# Basal-plane product of resistivity and mean free path and Fermi velocity of crystals that contain platinum

VASP calculations with r2SCAN give the basal-plane product of resistivity and mean free path and Fermi velocity of the 6 crystals that contain platinum listed here.

```
crystal  structure  basal-plane product of resistivity and mean free path (×10⁻¹⁶ Ω m²)  mean Fermi velocity (×10⁵ m/s)
AlCuPt2     I4/mmm                                                                 14.2                           10.09
Cu2AgPt     I4/mmm                                                                 12.3                            9.34
Cu2Pt       I4/mmm                                                                  7.4                            8.48
PtRu       WC type                                                                  5.4                            3.65
PtIr          R-3m                                                                  4.4                            5.00
PdPt        P4/mmm                                                                  4.2                            3.40
```

Extremes of Fermi velocity: AlCuPt2 at 10.09 ×10⁵ m/s and PdPt at 3.40 ×10⁵ m/s. Where the Fermi velocity is higher, the basal-plane product of resistivity and mean free path is usually larger too. The trend does not hold for PtIr and PtRu: with a higher Fermi velocity (5.00 ×10⁵ m/s against 3.65 ×10⁵ m/s), PtIr has a smaller basal-plane product of resistivity and mean free path (4.4 ×10⁻¹⁶ Ω m² against 5.4 ×10⁻¹⁶ Ω m²). Averaged over the 3 crystals that contain copper, the Fermi velocity is 9.30 ×10⁵ m/s. The remaining crystals average 4.02 ×10⁵ m/s.